# Crystals of space group P-3m1: effective electron mass and band gap

The following effective electron mass and band gap values were obtained from GPAW 26.7.0 calculations with GLLB-SC. The set comprised 13 crystals of space group P-3m1. All calculations used structures previously relaxed at the PBE level. No calculation was needed for the mean atomic mass, which followed from the formula.

| crystal | electron mass (mₑ) | mean atomic mass (u) | band gap (eV) |
|---|---|---|---|
| CsAu3O2 | 2.1 | 125.97 | 3.3 |
| BaSrMg4Bi4 | 0.1 | 115.81 | 1.3 |
| Ba2MgBr6 | 0.5 | 86.49 | 5.8 |
| BaCd2P2 | 0.2 | 84.82 | 1.4 |
| CsAg3O2 | 1.3 | 81.42 | 2.9 |
| BaSrMg4Sb4 | 0.4 | 80.92 | 1.9 |
| Ba2NF | 0.7 | 76.92 | 3.6 |
| CaMg2Sb2 | 0.3 | 66.44 | 1.9 |
| BaSrMg4As4 | 0.5 | 62.19 | 2.4 |
| Ba2MgF6 | 0.6 | 45.88 | 10.6 |
| BaSrMg4P4 | 0.5 | 44.61 | 2.6 |
| Sc2InN3 | 0.5 | 41.13 | 1.9 |
| YScAl2O6 | 0.5 | 28.38 | 7.1 |

The effective electron mass ranged from 0.1 mₑ for BaSrMg4Bi4 to 2.1 mₑ for CsAu3O2. A larger band gap mostly went together with a larger effective electron mass. YScAl2O6 and CsAg3O2 went against this trend. YScAl2O6 had the larger band gap of the two (7.1 eV against 2.9 eV), yet its effective electron mass was smaller: 0.5 mₑ against 1.3 mₑ. The tendency likewise did not hold for Ba2MgF6 and CsAu3O2. The band gap of Ba2MgF6 was larger at 10.6 eV, compared with 3.3 eV for CsAu3O2, while its effective electron mass was smaller, at 0.6 mₑ compared with 2.1 mₑ. Averaged over the 3 crystals that contain oxygen, the effective electron mass was 1.3 mₑ. For the rest it was 0.4 mₑ.